**Minimum direct gap and maximum zone-centre phonon frequency without LO shift across crystals of space group R-3m**

Below, 13 crystals of space group R-3m are compared by their minimum direct gap and maximum zone-centre phonon frequency without LO shift. Every entry is a calculated result, obtained with r2SCAN in VASP 6.6.1.

| crystal | minimum direct gap (eV) | max. phonon at Γ, no LO shift (cm⁻¹) |
|---|---|---|
| Al4C3 | 2.383 | 886.1 |
| RbYS2 | 3.397 | 273.8 |
| Si3Ge | 0.614 | 524.9 |
| ScTlSe2 | 1.425 | 265.4 |
| MgHgS2 | 2.329 | 388.8 |
| B | 2.032 | 1193.4 |
| LuAgO2 | 3.326 | 620.6 |
| BaHgO2 | 3.079 | 641.9 |
| Mg2SeS | 3.411 | 350.9 |
| KLaO2 | 4.253 | 420.5 |
| HgPbO2 | 1.986 | 628.5 |
| GaP | 1.585 | 466.1 |
| LuTlO2 | 1.675 | 488.6 |

The maximum zone-centre phonon frequency without LO shift does not follow the minimum direct gap in any evident way. The minimum direct gap ranges from 0.614 eV for Si3Ge to 4.253 eV for KLaO2.